The density of states near the Fermi level and Fermi velocity of 8 crystals of three elements were computed at the LDA+SOC level with VASP. The table below collects the results. All structures used here had been relaxed beforehand with PBEsol. The column for mean atomic mass was derived from the chemical formula, not calculated.

```json
[
  {"crystal": "ZnSnBi2", "structure": "R3m", "DOS within 0.2 eV of the Fermi level (states/eV per atom)": 0.2, "mean Fermi velocity (×10⁵ m/s)": 5.56, "mean atomic mass (u)": 150.5},
  {"crystal": "MgSnBi2", "structure": "R3m", "DOS within 0.2 eV of the Fermi level (states/eV per atom)": 0.4, "mean Fermi velocity (×10⁵ m/s)": 5.09, "mean atomic mass (u)": 140.2},
  {"crystal": "HgSnBi2", "structure": "R3m", "DOS within 0.2 eV of the Fermi level (states/eV per atom)": 0.2, "mean Fermi velocity (×10⁵ m/s)": 4.69, "mean atomic mass (u)": 184.3},
  {"crystal": "TaNbN2", "structure": "P-6m2", "DOS within 0.2 eV of the Fermi level (states/eV per atom)": 0.2, "mean Fermi velocity (×10⁵ m/s)": 4.59, "mean atomic mass (u)": 75.5},
  {"crystal": "TaNbC2", "structure": "P-6m2", "DOS within 0.2 eV of the Fermi level (states/eV per atom)": 0.4, "mean Fermi velocity (×10⁵ m/s)": 4.33, "mean atomic mass (u)": 74.5},
  {"crystal": "TaNbP2", "structure": "P-6m2", "DOS within 0.2 eV of the Fermi level (states/eV per atom)": 0.6, "mean Fermi velocity (×10⁵ m/s)": 3.44, "mean atomic mass (u)": 84.0},
  {"crystal": "TaSiGe2", "structure": "R3m", "DOS within 0.2 eV of the Fermi level (states/eV per atom)": 0.7, "mean Fermi velocity (×10⁵ m/s)": 2.71, "mean atomic mass (u)": 88.6},
  {"crystal": "VGe2Sb", "structure": "R3m", "DOS within 0.2 eV of the Fermi level (states/eV per atom)": 0.8, "mean Fermi velocity (×10⁵ m/s)": 2.44, "mean atomic mass (u)": 79.5}
]
```

The 3 crystals that contain tin had a mean density of states near the Fermi level of 0.3 states/eV per atom, the others one of 0.5 states/eV per atom. A higher Fermi velocity generally went together with a lower density of states near the Fermi level. MgSnBi2 was an exception when compared with TaNbN2. Its Fermi velocity was higher, 5.09 ×10⁵ m/s against 4.59 ×10⁵ m/s, and yet its density of states near the Fermi level was higher, 0.4 states/eV per atom against 0.2 states/eV per atom.